**Data for thallium vacancies: maximum shift of a host atom and outward shift of the neighbours**

The table below lists the maximum shift of a host atom and outward shift of the neighbours of 6 thallium vacancies, as calculated with PBEsol in Quantum ESPRESSO.

\begin{tabular}{lrrrr}
\hline
crystal & crystal structure & defect & max. shift of a host atom (Å) & mean outward shift of neighbours (Å) \\
\hline
TlCu2Te2 & I4/mmm & Tl vacancy, cell of 24 atoms & 0.09 & -0.01 \\
LaTlHg2 & Heusler & Tl vacancy, cell of 31 atoms & 0.28 & -0.28 \\
Tl2SiF6 & Fm-3m & Tl vacancy, cell of 35 atoms & 0.30 & 0.25 \\
VTlAgF6 & F-43m & Tl vacancy, cell of 35 atoms & 0.16 & 0.11 \\
TlPd5As & P4/mmm & Tl vacancy, cell of 27 atoms & 0.09 & -0.05 \\
Li3TlTe3 & Pm-3m & Tl vacancy, cell of 27 atoms & 0.04 & 0.00 \\
\hline
\end{tabular}

The largest outward shift of the neighbours in the table is found for the Tl vacancy in Tl2SiF6 (0.25 Å), the smallest for the Tl vacancy in LaTlHg2 (-0.28 Å). Within this table, the outward shift of the neighbours gives no clear indication of the maximum shift of a host atom.